**Calculated mean nearest-neighbour distance and density for crystals of space group R-3m**

This table holds calculated values of the mean nearest-neighbour distance and density for 12 crystals of space group R-3m. The calculations were done in SevenNet 0.13.0 at the SevenNet-l3i5 level.

| crystal | mean nearest-neighbour distance (Å) | density (g/cm³) |
|---|---|---|
| ZrHf3Ni7Ge6 | 2.5088 | 10.144 |
| Ca6MgTl | 3.4917 | 2.812 |
| MgGeO2 | 2.2023 | 4.647 |
| InCuTe2 | 2.8796 | 7.083 |
| MgCoO2 | 2.1198 | 4.945 |
| GeSn4 | 2.7518 | 5.453 |
| NaLaO2 | 2.5020 | 4.859 |
| PbSnS2 | 2.9503 | 6.225 |
| Nb4MoN5 | 2.1952 | 8.190 |
| NaTiS2 | 2.5821 | 3.030 |
| Na3Li2F5 | 2.2062 | 2.651 |
| CaSnSe2 | 3.0217 | 4.697 |

Knowing the density of a crystal here tells us little about its mean nearest-neighbour distance. For the density, the two extremes are ZrHf3Ni7Ge6, at 10.144 g/cm³, and Na3Li2F5, at 2.651 g/cm³. The mean density is 3.513 g/cm³ among the 3 crystals that contain sodium and 6.022 g/cm³ among the rest. MgGeO2 and CaSnSe2 have nearly the same density (4.647 g/cm³ and 4.697 g/cm³), yet their values of mean nearest-neighbour distance differ clearly: 2.2023 Å against 3.0217 Å.